Calculations with PBEsol in FLEUR MaX-R8.1 gave the Drude plasma energy and basal-plane product of resistivity and mean free path of 8 crystals of the WC type, which are listed in the table. Relaxed structures were taken from prior PBE calculations.

| crystal | Drude plasma energy (eV) | basal-plane product of resistivity and mean free path (×10⁻¹⁶ Ω m²) |
|---|---|---|
| AlAg | 6.9 | 12.190 |
| NbP | 2.2 | 50.925 |
| IrRu | 7.9 | 5.192 |
| NbN | 1.6 | 55.075 |
| AlCu | 6.3 | 12.677 |
| LiIr | 7.0 | 5.359 |
| RuRe | 7.4 | 6.261 |
| LiPt | 6.7 | 7.360 |

- The basal-plane product of resistivity and mean free path ranged from 5.192 ×10⁻¹⁶ Ω m² for IrRu to 55.075 ×10⁻¹⁶ Ω m² for NbN.
- In most pairs of crystals, the one with the larger basal-plane product of resistivity and mean free path had the lower Drude plasma energy.
- Not every pair followed it. AlAg had a larger basal-plane product of resistivity and mean free path than LiPt (12.190 ×10⁻¹⁶ Ω m² against 7.360 ×10⁻¹⁶ Ω m²), but a Drude plasma energy of 6.9 eV, which was higher than the 6.7 eV of LiPt.